**Calculated elastic constant C44 and shear modulus for crystals that contain indium**

SevenNet calculations with SevenNet-l3i5 gave the elastic constant C44 and shear modulus of the 18 crystals that contain indium set out in the table. Mean atomic masses are worked out from the formulae alone and are not part of the computed results.

```
crystal	structure	mean atomic mass (u)	C44 (GPa)	shear modulus (GPa)
InAu2Pd	P3m1	153.79	32.5	17.43
Zr3Ti3In2C2	P-4m2	67.09	40.4	56.75
InSb	rock salt	118.29	7.6	14.37
InAgO	P4/mmm	79.56	9.8	11.92
Al5In2P7	I-4m2	41.53	48.8	38.34
In5As2P3	R3m	81.69	25.4	27.83
Sc2GaInS6	R3	46.68	19.0	23.10
Sc2GaInSe6	R3	74.83	9.3	12.68
ScAl2InO6	P-3m1	30.97	118.5	90.54
InNi4Si	P-6m2	62.95	17.4	17.65
InAs	zinc blende	94.87	25.6	21.32
ScIn5N6	R3	58.59	42.9	46.30
In2NiPdSn4	P-3m1	108.70	15.5	11.81
ScInO3	cubic perovskite	41.55	18.2	30.59
InC	rock salt	63.42	48.5	16.12
Al5In2Sb7	I-4m2	86.92	18.4	15.36
AlInSe3	R32	75.74	13.2	18.13
InBSb2	R3m	92.29	15.8	14.40
```

Of the crystals listed, ScAl2InO6 has the highest elastic constant C44, at 118.5 GPa, whilst InSb has the lowest, at 7.6 GPa. By and large, the elastic constant C44 rises with the shear modulus. Crystals whose shear modulus is higher tend to have an elastic constant C44 that is higher. Compare ScInO3 and InC. Although ScInO3 has the higher shear modulus (30.59 GPa, with 16.12 GPa for InC), its elastic constant C44 is lower, at 18.2 GPa against 48.5 GPa. The same happens with AlInSe3 and Al5In2Sb7. With 18.13 GPa for AlInSe3 against 15.36 GPa for Al5In2Sb7, AlInSe3 has the higher shear modulus, and still its elastic constant C44 (13.2 GPa) is lower than that of Al5In2Sb7 (18.4 GPa). The 4 crystals that contain aluminium have a mean elastic constant C44 of 49.7 GPa, against 23.4 GPa for the others.